Table of Debye temperature, bulk modulus and shear modulus for crystals of space group Cm

Each row of the table is one of 17 crystals of space group Cm, with its Debye temperature, bulk modulus and shear modulus as obtained from PET-MAD-S 1.6 calculations in UPET.

| crystal | elastic Debye temperature (K) | bulk modulus (GPa) | shear modulus (GPa) |
|---|---|---|---|
| Zn6Te5Se | 230.36 | 49 | 24.5 |
| Zn5Te4Se | 235.23 | 49 | 25.4 |
| Sn4TeSe2S5 | 243.05 | 42 | 23.6 |
| Al3GaInSb5 | 245.08 | 49 | 25.4 |
| Li4GeCS6 | 283.70 | 28 | 11.3 |
| Ga2In3As2P3 | 303.61 | 64 | 35.3 |
| TaNbBiAs | 318.30 | 134 | 79.0 |
| Al3Ga3SbAs3P2 | 361.47 | 68 | 40.7 |
| Mg10Al3Cd | 368.72 | 45 | 23.0 |
| AlGa5As3P3 | 373.28 | 72 | 44.0 |
| Ga2InAsN2 | 400.10 | 118 | 57.0 |
| Nb3W3C5 | 503.98 | 246 | 138.2 |
| HfTiCN | 621.85 | 229 | 168.4 |
| Y3Sc3AlN7 | 691.60 | 161 | 119.1 |
| Al2InB3N6 | 804.39 | 204 | 111.7 |
| Si7C5 | 873.86 | 159 | 109.2 |
| Ga2B3N5 | 1044.66 | 289 | 203.9 |

The shear modulus mostly follows the bulk modulus, so that a higher bulk modulus tends to come with a higher shear modulus. Sn4TeSe2S5 and Mg10Al3Cd are one counterexample. The bulk modulus of Mg10Al3Cd (45 GPa) is higher than that of Sn4TeSe2S5 (42 GPa), but the shear modulus of Mg10Al3Cd (23.0 GPa) is lower than that of Sn4TeSe2S5 (23.6 GPa). Taken together, the 5 crystals in the table that contain nitrogen have a mean shear modulus of 132.0 GPa. For the other crystals, the mean is 48.3 GPa. The highest shear modulus in the table belongs to Ga2B3N5 (203.9 GPa), and the lowest to Li4GeCS6 (11.3 GPa).